**Results for crystals of space group R3m: volume per atom and density**

For this sheet I ran r2SCAN calculations in the unnamed plane-wave code on 14 crystals of space group R3m. The table gives the resulting volume per atom and density.

\begin{tabular}{lrr}
\hline
crystal & volume per atom (Å³) & density (g/cm³) \\
\hline
KGeI3 & 44.6 & 3.7 \\
In4CdSb4S & 33.4 & 5.4 \\
Ca2Zn3Te3Se2 & 31.0 & 4.4 \\
ZnHgTeSe & 28.9 & 6.8 \\
Ga2In3As5 & 26.2 & 5.4 \\
ZnCd3SeS3 & 24.6 & 4.9 \\
ZnAlAsSe & 22.8 & 4.5 \\
Al2GaInBAs5 & 22.1 & 4.7 \\
Al5As3P2 & 21.9 & 3.2 \\
Si6GeC & 18.1 & 2.9 \\
ScIn3N4 & 15.3 & 6.0 \\
GaIn3N4 & 14.5 & 6.7 \\
Si5C3 & 12.4 & 3.0 \\
LiAgO & 11.9 & 6.1 \\
\hline
\end{tabular}

Knowing the density of a crystal in this table tells me little about its volume per atom. Dividing the mean atomic mass (in u) by the volume per atom (in Å³) gives the density once I multiply by 1.6605 to express it in g/cm³.

I find the largest volume per atom for KGeI3 (44.6 Å³) and the smallest for LiAgO (11.9 Å³). Although ZnHgTeSe and GaIn3N4 have nearly equal densities, 6.8 g/cm³ and 6.7 g/cm³, their volumes per atom of 28.9 Å³ and 14.5 Å³ are clearly different. These results say nothing about whether each crystal can be made. A few exist only on paper.